I used the unnamed code with r2SCAN to calculate the lattice parameter a and basal-plane product of resistivity and mean free path for 6 crystals of space group I4mm that contain gallium. The table gives the values I obtained. The column with the mean atomic mass only depends on the formula, so it is not a calculated result.

\begin{tabular}{lrrr}
\hline
crystal & mean atomic mass (u) & a (Å) & basal-plane product of resistivity and mean free path (×10⁻¹⁶ Ω m²) \\
\hline
MgGa3Pt & 86 & 3.82 & 10.0 \\
LaGa3Rh & 90 & 4.33 & 10.0 \\
CaZn3Ga & 61 & 4.18 & 10.1 \\
BaGa3Cu & 82 & 4.42 & 11.0 \\
SrZn3Ga & 71 & 4.35 & 11.7 \\
BaZn3Ga & 81 & 4.53 & 13.6 \\
\hline
\end{tabular}

I also looked at the series CaZn3Ga 10.1 ×10⁻¹⁶ Ω m², SrZn3Ga 11.7 ×10⁻¹⁶ Ω m², BaZn3Ga 13.6 ×10⁻¹⁶ Ω m². Here a single element is replaced by the next one down its group, and each replacement raises the basal-plane product of resistivity and mean free path. Crystals with a larger basal-plane product of resistivity and mean free path mostly have a larger lattice parameter a as well, though this is a tendency and not a strict rule. For CaZn3Ga and LaGa3Rh, the relation is reversed. The basal-plane product of resistivity and mean free path of CaZn3Ga is larger (10.1 ×10⁻¹⁶ Ω m² against 10.0 ×10⁻¹⁶ Ω m²), but its lattice parameter a is smaller (4.18 Å against 4.33 Å).